# Computed values for crystals of space group R32: lattice parameter a and band gap

The table lists the lattice parameter a and band gap of 9 crystals of space group R32. The values were calculated with optB88-vdW in SIESTA. The column for mean atomic mass is taken from the formula of each crystal. It is not a calculated result.

```json
[
  {"crystal": "ScAlO3", "mean atomic mass (u)": 24.0, "a (Å)": 5.12, "band gap (eV)": 4.4},
  {"crystal": "BaAl2B2O7", "mean atomic mass (u)": 27.1, "a (Å)": 5.04, "band gap (eV)": 4.6},
  {"crystal": "BaSc2B2O7", "mean atomic mass (u)": 30.1, "a (Å)": 5.28, "band gap (eV)": 4.1},
  {"crystal": "YAlO3", "mean atomic mass (u)": 32.8, "a (Å)": 5.40, "band gap (eV)": 4.1},
  {"crystal": "SrZrAl2O6", "mean atomic mass (u)": 32.9, "a (Å)": 5.31, "band gap (eV)": 3.4},
  {"crystal": "SrAl2SnO6", "mean atomic mass (u)": 35.6, "a (Å)": 5.33, "band gap (eV)": 0.5},
  {"crystal": "SrHfAl2O6", "mean atomic mass (u)": 41.6, "a (Å)": 5.30, "band gap (eV)": 3.7},
  {"crystal": "LaAl2BiO6", "mean atomic mass (u)": 49.8, "a (Å)": 5.42, "band gap (eV)": 2.6},
  {"crystal": "LuAlO3", "mean atomic mass (u)": 50.0, "a (Å)": 5.32, "band gap (eV)": 4.0}
]
```

- The table shows a tendency. The larger the band gap, the smaller the lattice parameter a, in most cases.
- YAlO3 goes against this tendency when set beside SrZrAl2O6. Its band gap is larger (4.1 eV against 3.4 eV). Its lattice parameter a is larger (5.40 Å against 5.31 Å).
- LaAl2BiO6 has the largest lattice parameter a in the table (5.42 Å). The smallest belongs to BaAl2B2O7 (5.04 Å).